We consider here 21 films with (010) faces that contain germanium, whose mean nearest-neighbour distance and surface energy were computed with MACE-MPA-0 in MACE 0.3.16 and are listed in the table that follows.

```
crystal         crystal structure    film  mean nearest-neighbour distance (Å)  surface energy (J/m²)
PdPt5Ge3(010)                Amm2  17.3 Å                                2.504                    1.2
SiGeO4(010)              P2_12_12   7.0 Å                                1.721                    1.3
Ge2PNO(010)                    Cc   6.2 Å                                1.919                    0.5
Li2ZnGeO4(010)               C2/m   5.8 Å                                1.894                    1.0
NiPdGe2(010)               Pmc2_1  18.0 Å                                2.434                    1.3
Ge2Sb2Te5(010)                 Cm  12.2 Å                                2.818                    0.1
SiGe2C3(010)                   Cm   6.4 Å                                1.718                    0.8
Ge3TeSeS(010)                  Cm   4.0 Å                                2.462                    0.2
TiNiGe2(010)               Pmn2_1  11.5 Å                                2.485                    1.1
W3Si5Ge(010)                 Fmm2   6.8 Å                                2.552                    2.0
PdPtSiGe(010)              Pmc2_1  12.2 Å                                2.439                    1.4
NiGe(010)                    Pnma   7.0 Å                                2.353                    1.3
Fe2GeSeS2(010)                 Pc  16.9 Å                                2.218                    0.9
Si2GeC(010)                    Cm   3.4 Å                                1.951                    0.8
TiGeO4(010)                  Cmmm   9.8 Å                                1.893                    0.9
PdRuGe2(010)               Pmn2_1   5.8 Å                                2.500                    1.5
TiNbGe2(010)                 Cmmm   4.7 Å                                2.630                    1.0
MgGeN2(010)                Pna2_1   6.7 Å                                1.875                    1.8
GeSnO4(010)                  Cmmm  13.1 Å                                1.957                    1.0
SiGeN2O(010)                   Cc   5.6 Å                                1.678                    1.7
GeSn2N4(010)               P2_1/m   8.3 Å                                1.914                    1.3
```

At 2.818 Å, the mean nearest-neighbour distance of Ge2Sb2Te5(010) is the largest in the table, whereas that of SiGeN2O(010), at 1.678 Å, is the smallest. No evident connection between the mean nearest-neighbour distance and the surface energy emerges from these values. Consider Li2ZnGeO4(010) and MgGeN2(010). Their mean nearest-neighbour distances are nearly equal, 1.894 Å against 1.875 Å, whereas their surface energies, 1.0 J/m² against 1.8 J/m², are not.